# Crystals of space group R3c that contain oxygen: lattice parameter a and band gap

The table below lists the lattice parameter a and band gap of 14 crystals of space group R3c that contain oxygen, calculated with HSE06 in the unnamed code. Whereas the other quantities were calculated, the mean atomic mass is fixed by the chemical formula.

\begin{tabular}{lrrr}
\hline
crystal & a (Å) & band gap (eV) & mean atomic mass (u) \\
\hline
CdSnO3 & 5.52 & 2.50 & 56 \\
ZnSnO3 & 5.26 & 3.20 & 46 \\
BiFeO3 & 5.58 & 3.51 & 63 \\
CrBiO3 & 5.50 & 3.54 & 62 \\
ZnGeO3 & 5.01 & 3.71 & 37 \\
YInO3 & 5.63 & 4.26 & 50 \\
NaTaO3 & 5.49 & 4.34 & 50 \\
InBiO3 & 5.86 & 4.38 & 74 \\
ScCrO3 & 5.15 & 4.62 & 29 \\
TiZnO3 & 5.08 & 4.64 & 32 \\
LiNbO3 & 5.13 & 5.13 & 30 \\
MgTiO3 & 5.06 & 5.18 & 24 \\
LiTaO3 & 5.14 & 5.41 & 47 \\
GdGaO3 & 5.44 & 5.59 & 55 \\
\hline
\end{tabular}

- The lattice parameter a ranges from 5.01 Å for ZnGeO3 to 5.86 Å for InBiO3.
- In most cases, a higher mean atomic mass is accompanied by a larger lattice parameter a.
- CrBiO3 departs from this tendency: its mean atomic mass is higher than that of YInO3 (62 u against 50 u), yet its lattice parameter a is smaller (5.50 Å against 5.63 Å).
- Averaged over the 3 crystals that contain bismuth, the lattice parameter a is 5.65 Å. For the others, the mean is 5.26 Å.